# Outward shift of the neighbours and maximum shift of a host atom for point defects in crystals that contain tin

The table below lists 14 point defects in crystals that contain tin with their outward shift of the neighbours and maximum shift of a host atom. All values were calculated with GFN1-xTB in tblite.

| crystal | crystal structure | defect | mean outward shift of neighbours (Å) | max. shift of a host atom (Å) |
|---|---|---|---|---|
| Si3Sn | R3m | Sn vacancy, cell of 27 atoms | -0.5 | 0.89 |
| Ge2Sn | P-3m1 | Sn-on-Ge antisite (next to 4 Ge), cell of 24 atoms | 0.1 | 0.17 |
| SiGe2Sn | P-4m2 | Sn-on-Si antisite, cell of 32 atoms | 0.2 | 0.19 |
| Si2GeSn | Pmm2 | Sn-on-Si antisite (next to 2 Si and 2 Sn), +2% biaxial strain in the (001) plane, cell of 32 atoms | 0.2 | 0.23 |
| Si5SnC6 | Cm | Si vacancy (site 3 of 5), cell of 23 atoms | 0.4 | 0.82 |
| Si5Sn | P2_1/m | Sn vacancy, cell of 23 atoms | -0.6 | 0.76 |
| Si3GeSnC3 | P3m1 | Si vacancy (site 3 of 3), cell of 31 atoms | 0.3 | 0.27 |
| Si5Ge6Sn | Pmm2 | Si vacancy (site 1 of 3), cell of 23 atoms | -0.1 | 0.31 |
| Ge3Sn | P3m1 | Ge-on-Sn antisite (site 2 of 2), cell of 32 atoms | -0.1 | 0.17 |
| Si5GeSn2 | R3m | Si-on-Sn antisite (site 2 of 4), cell of 48 atoms | -0.2 | 0.23 |
| Si4Ge3Sn3 | R3m | Si-on-Ge antisite (next to 1 Ge and 3 Si), cell of 30 atoms | 0.0 | 0.06 |
| SiSn | Imm2 | Sn-on-Si antisite, cell of 32 atoms | 0.2 | 0.65 |
| Si3Ge4Sn | Cm | Si-on-Ge antisite (site 6 of 8), cell of 32 atoms | 0.0 | 0.05 |
| Si3GeSn2 | Cm | Sn vacancy (site 3 of 4), cell of 23 atoms | -0.4 | 0.60 |

Knowing the maximum shift of a host atom of one of these crystals tells you little about its outward shift of the neighbours. Crystals that contain germanium (10 of them) have a mean maximum shift of a host atom of 0.23 Å, whereas the other crystals average 0.78 Å. The largest maximum shift of a host atom in the table belongs to the Sn vacancy in Si3Sn (0.89 Å). The smallest maximum shift of a host atom belongs to the Si-on-Ge antisite in Si3Ge4Sn (0.05 Å).